## Calculated mean nearest-neighbour distance and shear modulus of crystals of space group P3m1 that contain tin

Using UPET 0.3.1 at the PET-OMat-S level, we have calculated the mean nearest-neighbour distance and shear modulus of 16 crystals of space group P3m1 that contain tin. The results are collected in the table below.

```
crystal     mean nearest-neighbour distance (Å)  shear modulus (GPa)
Si5Sn3                                     2.49                28.74
Ni4Cu5Sn3                                  2.59                26.80
KNaSn7                                     3.19                 5.61
SiGeSn2Pb2                                 2.74                17.08
InCuSn                                     2.72                 5.88
Si4GeSn2C5                                 1.98                78.93
Ge6SnPb                                    2.58                16.21
HfSnC2                                     2.19                57.60
Ge4SnPb                                    2.61                24.69
CdSnP2                                     2.54                21.84
CoAuSn2                                    2.62                31.59
Si2GeSn2Pb                                 2.67                27.83
In4Au3Sn2                                  2.90                15.65
TaSi2SnC2                                  2.07                40.70
Li18Si3Sn5                                 2.68                21.34
TaSnPbC                                    2.33                12.81
```

Si4GeSn2C5 shows the highest shear modulus of the set (78.93 GPa). At the other end lies KNaSn7, with 5.61 GPa. On the whole, the data show an inverse tendency, with a smaller mean nearest-neighbour distance mostly found alongside a higher shear modulus. Si2GeSn2Pb and TaSnPbC run counter to this tendency. The shear modulus of Si2GeSn2Pb (27.83 GPa) exceeds that of TaSnPbC (12.81 GPa), whereas the mean nearest-neighbour distance of Si2GeSn2Pb (2.67 Å) is larger than that of TaSnPbC (2.33 Å). Another deviation concerns CoAuSn2 and CdSnP2. Although the shear modulus of CoAuSn2 is higher (31.59 GPa versus 21.84 GPa), its mean nearest-neighbour distance is larger (2.62 Å versus 2.54 Å).